## A computational survey of bulk modulus, mean nearest-neighbour distance and maximum zone-centre phonon frequency without LO shift in crystals that contain nitrogen

Using UPET at the PET-MAD-S 1.6 level, I obtained the bulk modulus, mean nearest-neighbour distance and maximum zone-centre phonon frequency without LO shift for 10 crystals that contain nitrogen, as tabulated below.

| crystal | structure | bulk modulus (GPa) | mean nearest-neighbour distance (Å) | max. phonon at Γ, no LO shift (cm⁻¹) |
|---|---|---|---|---|
| YSc4InN6 | P2/m | 179.3 | 2.2667 | 642 |
| In4N3F3 | C2 | 129.6 | 2.1578 | 655 |
| AlGa3P2N2 | Cm | 112.4 | 2.0474 | 690 |
| YSc2AlN4 | C2/m | 182.8 | 2.1856 | 675 |
| NbN | rock salt | 251.1 | 2.2098 | 374 |
| Hf2CN | P4/mmm | 223.7 | 2.2907 | 518 |
| Ga5Sb4N | I-4 | 59.2 | 2.3147 | 486 |
| B5As2P2N | R3m | 167.9 | 1.8751 | 999 |
| Sn2NClF4 | Pmmm | 77.8 | 2.1040 | 823 |
| HfTa2Nb4N7 | Cm | 258.2 | 2.1747 | 620 |

Crystals with a larger mean nearest-neighbour distance tend to have a lower maximum zone-centre phonon frequency without LO shift. An exception is found for Hf2CN and NbN: the mean nearest-neighbour distance of Hf2CN is larger (2.2907 Å against 2.2098 Å), yet its maximum zone-centre phonon frequency without LO shift is higher (518 cm⁻¹ against 374 cm⁻¹). In terms of maximum zone-centre phonon frequency without LO shift, B5As2P2N (999 cm⁻¹) and NbN (374 cm⁻¹) mark the two ends of the set.